Listed below are 10 films that contain germanium with their ionisation energy, band gap and electron affinity, as computed with LDA in VASP. Structural relaxation preceded these calculations and was performed with PBE.

```
crystal         crystal structure             film  ionisation energy (eV)  band gap (eV)  electron affinity (eV)
Cu2GeS3(010)                   Cc           17.0 Å                    5.30          0.293                   5.005
GeSe2(110)                  I-42d            8.5 Å                    6.29          1.411                   4.876
Si2GeSn(11-20)               P3m1  4.1 Å, H-capped                    5.60          2.618                   2.979
Ge5Sn(110)                   C2/m  7.9 Å, H-capped                    4.96          1.206                   3.753
Si3GeC2(110)               C222_1           13.7 Å                    4.93          0.613                   4.317
SiGe(110)             zinc blende  4.0 Å, H-capped                    5.16          2.059                   3.100
Ge2TeS(010)                    Cm            6.0 Å                    5.26          0.784                   4.479
GeO2(110)                  rutile           15.9 Å                    8.13          1.181                   6.949
Ge4SnTe4S(010)                 Cm            4.2 Å                    5.01          0.807                   4.204
LiGeBO4(100)                  I-4            4.6 Å                    7.25          3.716                   3.536
```

LiGeBO4(100) has the largest band gap in the table, 3.716 eV. The smallest value, 0.293 eV, belongs to Cu2GeS3(010). In general, the band gap is smaller where the electron affinity is larger. GeSe2(110) departs from this tendency: its electron affinity is larger than that of Ge4SnTe4S(010) (4.876 eV against 4.204 eV), yet its band gap is larger (1.411 eV against 0.807 eV). The mean band gap is 0.628 eV for the 3 crystals that contain sulfur and 1.829 eV for the rest.